# Band gap, effective electron mass and electronic permittivity computed for a set of crystals that contain lithium

Below are the band gap, effective electron mass and electronic permittivity of 9 crystals that contain lithium. They were calculated with Quantum ESPRESSO, using LDA. These calculations started from structures that had already been relaxed with PBEsol.

| crystal | structure | band gap (eV) | electron mass (mₑ) | electronic relative permittivity |
|---|---|---|---|---|
| Li9P2N | R-3m | 0.9 | 0.4 | 5.627 |
| LiCl | rock salt | 6.2 | 0.5 | 3.101 |
| LiAlO2 | P4_12_12 | 4.6 | 0.5 | 2.780 |
| LiF | rock salt | 9.0 | 0.9 | 2.092 |
| CsRbLiInCl6 | F-43m | 2.7 | 0.5 | 3.207 |
| Li4NCl | R-3m | 1.7 | 0.4 | 4.079 |
| Li3N | P6/mmm | 1.1 | 0.4 | 5.763 |
| LiO | P6_3/mmc | 2.1 | 0.9 | 3.206 |
| Li9PN2 | R-3m | 1.0 | 0.4 | 5.825 |

A higher electronic permittivity generally went together with a smaller band gap. LiCl was an exception when compared with LiAlO2. Its electronic permittivity was higher, 3.101 against 2.780, and yet its band gap was larger, 6.2 eV against 4.6 eV. Li9PN2 had the highest electronic permittivity in the table (5.825), and LiF had the lowest electronic permittivity (2.092).